The density and volume per atom of crystals that contain titanium

Using PBE in VASP, we calculated the density and volume per atom of 17 crystals that contain titanium, and the results are collected in the table below. The mean atomic mass in the table is not a calculated result, but follows directly from each formula.

| crystal | density (g/cm³) | volume per atom (Å³) | mean atomic mass (u) |
|---|---|---|---|
| Ca2TiSiP4 (P-42m) | 2.3 | 25.63 | 35.00 |
| TiC2 (P4/mmm) | 2.5 | 16.11 | 23.96 |
| Ti3Si2 (P-6m2) | 3.8 | 17.50 | 39.95 |
| TiBr (zinc blende) | 3.9 | 26.87 | 63.89 |
| Ti2AlN3 (P6/mmm) | 4.0 | 11.39 | 27.46 |
| ZrTi3Si8 (C222) | 4.3 | 14.84 | 38.29 |
| Ti2TeS (C2/m) | 4.6 | 22.82 | 63.85 |
| ScTi3N3 (P4/mmm) | 4.8 | 11.41 | 32.94 |
| TiRuO4 (I-4m2) | 4.9 | 12.10 | 35.49 |
| TiC (R-3m) | 4.9 | 10.17 | 29.94 |
| YTiTe3 (cubic perovskite) | 5.7 | 30.32 | 103.91 |
| BaTiO3 (Cmmm) | 5.9 | 13.11 | 46.64 |
| Ti2SnTe2 (Immm) | 6.8 | 23.01 | 93.93 |
| Ti2PtTe2 (P6mm) | 7.6 | 23.91 | 109.20 |
| Ti2Ta (Immm) | 8.5 | 18.08 | 92.23 |
| Ti2Hg (P4/mmm) | 8.5 | 19.24 | 98.77 |
| Ti3Ta5 (Amm2) | 12.1 | 17.93 | 131.04 |

No crystal in the table has a density above that of Ti3Ta5, which comes to 12.1 g/cm³, and none falls below that of Ca2TiSiP4, at 2.3 g/cm³. Where the density is higher, the mean atomic mass is usually higher as well. One pair that breaks the pattern is TiC and TiBr. Although TiC has a higher density (4.9 g/cm³, compared with 3.9 g/cm³ for TiBr), its mean atomic mass is lower (29.94 u, compared with 63.89 u). One might expect the crystal with heavier atoms to be denser, but TiBr is less dense than TiC. Its atoms occupy 26.87 Å³ each, against 10.17 Å³, and since density is mass per volume, that difference decides the matter. A mean density of 3.5 g/cm³ for the 3 crystals that contain silicon compares with 6.0 g/cm³ for all the others.